Calculated density of states near the Fermi level, mean nearest-neighbour distance and formation energy for crystals that contain cobalt

The table below lists density of states near the Fermi level, mean nearest-neighbour distance and formation energy for 7 crystals that contain cobalt, calculated with LDA in Quantum ESPRESSO. The mean atomic masses were worked out from the formulas alone.

```
crystal            DOS within 0.2 eV of the Fermi level (states/eV per atom)  mean nearest-neighbour distance (Å)  formation energy (eV/atom)  mean atomic mass (u)
CoWSi (P3_112)                                                          0.76                               2.4483                       -0.15                 90.29
Ti3Co3Si2Ge (P-6)                                                       0.77                               2.3731                       -0.85                 49.91
AlCo2Pb2 (P-3m1)                                                        0.84                               2.5102                        0.10                111.85
CoTe2 (Pnnm)                                                            0.87                               2.5258                       -0.20                104.71
AlCo2Ru (Heusler)                                                       0.97                               2.4733                       -0.09                 61.48
CoIrRu (P3m1)                                                           1.21                               2.5295                        0.11                117.41
Co2IBr3 (P-6m2)                                                         1.66                               2.3765                       -0.22                 80.75
```

There is a tendency for formation energy and mean nearest-neighbour distance to go up together, with some exceptions. Compare AlCo2Ru and CoTe2: formation energy -0.09 eV/atom and -0.20 eV/atom, mean nearest-neighbour distance 2.4733 Å and 2.5258 Å. Here the crystal with the higher formation energy has the smaller mean nearest-neighbour distance, against the trend. The formation energy is highest for CoIrRu, with 0.11 eV/atom, and lowest for Ti3Co3Si2Ge, with -0.85 eV/atom.